### Computed Young's modulus and transverse speed of sound of crystals that contain cadmium

This table collects calculated values of Young's modulus and transverse speed of sound for 20 crystals that contain cadmium. The calculations used MACE-MPA-0 as implemented in MACE. Such calculations cannot establish that all of these crystals can be made. Some of them have only been described on paper.

<table>
<tr><th>crystal</th><th>structure</th><th>Young's modulus (GPa)</th><th>transverse speed of sound (km/s)</th></tr>
<tr><td>CdSiO3</td><td>R-3c</td><td>276.22</td><td>4.033</td></tr>
<tr><td>Hf4Cd3SnO12</td><td>Im-3</td><td>208.00</td><td>3.042</td></tr>
<tr><td>MgZnCdO3</td><td>C2/m</td><td>140.11</td><td>2.918</td></tr>
<tr><td>Mg3Zn4CdO8</td><td>P3m1</td><td>97.98</td><td>2.783</td></tr>
<tr><td>TiCd2SnO6</td><td>R3</td><td>107.53</td><td>2.504</td></tr>
<tr><td>CdCuGeO4</td><td>Pmc2_1</td><td>100.85</td><td>2.419</td></tr>
<tr><td>Mg2ZnCdCu2O6</td><td>Cm</td><td>72.67</td><td>2.323</td></tr>
<tr><td>Zn4CdTeS4</td><td>R3m</td><td>57.62</td><td>2.196</td></tr>
<tr><td>CdCu2SnSeS3</td><td>Cm</td><td>54.61</td><td>2.040</td></tr>
<tr><td>Mg3Cd3SeS5</td><td>P31m</td><td>39.62</td><td>2.025</td></tr>
<tr><td>Zn4Cd2Te2SeS3</td><td>Cm</td><td>48.75</td><td>1.935</td></tr>
<tr><td>GaCd2AgS4</td><td>I-42m</td><td>45.23</td><td>1.918</td></tr>
<tr><td>ZnCd3O4</td><td>P-43m</td><td>59.05</td><td>1.849</td></tr>
<tr><td>CsLuCdS3</td><td>Cmcm</td><td>36.43</td><td>1.732</td></tr>
<tr><td>CdPbSe2</td><td>R-3m</td><td>51.71</td><td>1.619</td></tr>
<tr><td>Cd3PbTe4</td><td>Pm-3m</td><td>47.79</td><td>1.602</td></tr>
<tr><td>ZnCd2HgTe4</td><td>Pm</td><td>37.16</td><td>1.532</td></tr>
<tr><td>CdSnAs2</td><td>P-4m2</td><td>34.13</td><td>1.522</td></tr>
<tr><td>CdHgSeS</td><td>P3m1</td><td>37.29</td><td>1.495</td></tr>
<tr><td>AlCd2AgTe4</td><td>Amm2</td><td>31.34</td><td>1.486</td></tr>
</table>

Crystals with a higher Young's modulus tend to have a higher transverse speed of sound as well. One exception is CdPbSe2. Its Young's modulus of 51.71 GPa exceeds the 39.62 GPa of Mg3Cd3SeS5, but its transverse speed of sound (1.619 km/s) is lower than that of Mg3Cd3SeS5 (2.025 km/s).